## Crystals of two elements: densities of states near the Fermi level

Calculated densities of states near the Fermi level of 10 crystals of two elements are given below. Method: PBE. Program: CP2K 2026.2. Before these calculations, all structures had been relaxed with r2SCAN. Mean atomic masses are taken from the formulas, not from the calculations.

| crystal | structure | mean atomic mass (u) | DOS within 0.2 eV of the Fermi level (states/eV per atom) |
|---|---|---|---|
| TiSi2 | Fddd | 34.68 | 0.4 |
| NiSi | Pnma | 43.39 | 0.3 |
| CsN3 | I4/mcm | 43.73 | 0.9 |
| LaZn2 | Imma | 89.89 | 0.8 |
| Nb3Sn | Cu3Au type | 99.36 | 1.0 |
| TiW | P3m1 | 115.85 | 1.3 |
| AgSn3 | Cmmm | 116.00 | 0.4 |
| Pt3Sn | Cu3Au type | 175.99 | 0.3 |
| TaW | P3m1 | 182.39 | 0.9 |
| PtBi2 | P31m | 204.35 | 0.4 |

In this table, mean atomic mass does not follow density of states near the Fermi level in any clear way.